## Worked example with crystals of space group P3m1 that contain nitrogen: volume per atom and density

Below you will find 10 crystals of space group P3m1 that contain nitrogen. Their volume per atom and density were calculated with r2SCAN, and the unnamed code was the program used. Only the mean atomic mass is not calculated here. It is simply derived from the formula of each crystal.

\begin{tabular}{lrrr}
\hline
crystal & volume per atom (Å³) & mean atomic mass (u) & density (g/cm³) \\
\hline
In6PN5 & 17.02 & 65.8 & 6.423 \\
Ga2AsN & 16.69 & 57.1 & 5.682 \\
Ga6PN5 & 12.63 & 43.3 & 5.689 \\
Al6PN5 & 11.73 & 21.9 & 3.101 \\
Y3ScAl4In4N12 & 11.59 & 43.6 & 6.249 \\
ZrHfTaN3 & 11.41 & 82.1 & 11.954 \\
Zr2NbW3N6 & 10.81 & 75.9 & 11.662 \\
HfTi3Nb2N6 & 10.28 & 49.3 & 7.970 \\
HfTi2Mo3N6 & 10.14 & 53.8 & 8.821 \\
V3W4N7 & 9.51 & 70.4 & 12.305 \\
\hline
\end{tabular}

- One trend stands out: when the density is higher, the volume per atom is in most cases smaller.
- Exceptions do occur, such as In6PN5 compared with Al6PN5. With 6.423 g/cm³ against 3.101 g/cm³, In6PN5 has the higher density, but its volume per atom (17.02 Å³) is larger than that of Al6PN5 (11.73 Å³).
- How can In6PN5 be denser than Al6PN5 when its atoms take up more room? Its atoms are heavier on average, 65.8 u against 21.9 u. Since density is mean atomic mass over volume per atom, that difference in mass is what decides it.
- Look at Ga2AsN next to Ga6PN5. Both have about the same density (5.682 g/cm³ against 5.689 g/cm³), but the volume per atom is 16.69 Å³ for Ga2AsN and 12.63 Å³ for Ga6PN5.